Crystals of space group P-4m2 compared by longitudinal speed of sound, bulk modulus, Poisson's ratio and Young's modulus

The table lists the longitudinal speed of sound, bulk modulus, Poisson's ratio and Young's modulus of 13 crystals of space group P-4m2, all calculated with LDA in SIESTA 5.4.2.

```
crystal     longitudinal speed of sound (km/s)  bulk modulus (GPa)  Poisson's ratio  Young's modulus (GPa)
Al2AsP                                     6.7                79.9             0.27                  111.1
In2BiSb                                    3.2                43.1             0.32                   47.2
B2AsN                                      9.6               212.0             0.16                  427.8
GeSnPb2                                    3.0                41.6             0.32                   45.0
Cu2BrCl                                    4.0                66.7             0.43                   29.4
In3CuP2Te2                                 4.2                63.5             0.32                   68.9
In2AsP                                     4.5                64.7             0.30                   79.4
LiIn3P2Te2                                 3.7                44.8             0.34                   43.9
GePbC2                                     5.5               131.8             0.21                  228.1
Ga2AsP                                     5.5                79.4             0.24                  123.1
Al2SbAs                                    5.2                64.3             0.27                   89.2
ZnCdO2                                     5.1               138.1             0.42                   66.2
Cd2SeS                                     4.0                64.5             0.38                   45.7
```

The longitudinal speed of sound and the bulk modulus tend to move together. Where the longitudinal speed of sound is higher, the bulk modulus is mostly higher too. Al2SbAs and Cu2BrCl go against this tendency. Al2SbAs has the higher longitudinal speed of sound (5.2 km/s against 4.0 km/s), yet its bulk modulus, 64.3 GPa, is lower than that of Cu2BrCl, 66.7 GPa. Ga2AsP and ZnCdO2 do not follow the tendency either. Ga2AsP reaches the higher longitudinal speed of sound of the two (5.5 km/s against 5.1 km/s), yet its bulk modulus (79.4 GPa) is lower than that of ZnCdO2 (138.1 GPa). Each step in Al2AsP 79.9 GPa, Ga2AsP 79.4 GPa, In2AsP 64.7 GPa takes one element one period further down its group, and each step lowers the bulk modulus.